Calculated change in volume per atom, substitution energy and distance to the site's neighbours of point defects in crystals that contain molybdenum

This table gives the change in volume per atom, substitution energy and distance to the site's neighbours of 12 point defects in crystals that contain molybdenum. The values come from r2SCAN+D3(BJ) calculations run in GPAW.

| crystal | crystal structure | defect | change in volume (%) | substitution energy (eV) | mean distance to neighbours (Å) |
|---|---|---|---|---|---|
| Mo2TeS3 | P3m1 | Re-doped, cell of 24 atoms | 0.412 | 1.8 | 2.389 |
| TaMoSe2S2 | P-6m2 | P-doped, cell of 24 atoms | 0.146 | 2.2 | 2.447 |
| WMoS4 | P-6m2 | Sc-doped, cell of 24 atoms | 2.250 | 0.1 | 2.484 |
| NbW2MoSe8 | Pmm2 | Cl-doped, cell of 24 atoms | -2.077 | 0.4 | 2.488 |
| MoSe2 | R3m | As-doped, cell of 36 atoms | -1.149 | 1.5 | 2.533 |
| TiMoS4 | R3m | As-doped, cell of 24 atoms | -0.629 | 2.5 | 2.550 |
| Mo2TeSe2S | P3m1 | As-doped, cell of 36 atoms | -1.102 | 0.3 | 2.560 |
| ZrMoS4 | P-6m2 | Br-doped, cell of 24 atoms | 1.444 | 0.7 | 2.642 |
| WMoTe2Se2 | P3m1 | Nb-doped, cell of 24 atoms | 0.461 | -1.2 | 2.658 |
| WMo3Se4S4 | R3m | Sb-doped, cell of 24 atoms | 0.347 | 2.1 | 2.734 |
| TaMoS4 | P-6m2 | I-doped, cell of 24 atoms | 1.981 | 1.3 | 2.763 |
| Mo2TeSeS2 | P3m1 | Bi-doped, cell of 24 atoms | 0.118 | 1.3 | 2.866 |

Knowing the substitution energy of a crystal here gives no clear hint about its distance to the site's neighbours. Bi-doped Mo2TeSeS2 has the largest distance to the site's neighbours, with 2.866 Å. Re-doped Mo2TeS3 has the smallest, with 2.389 Å.

Only neutral defects are considered. Their energies assume exchange of atoms with the pure elements.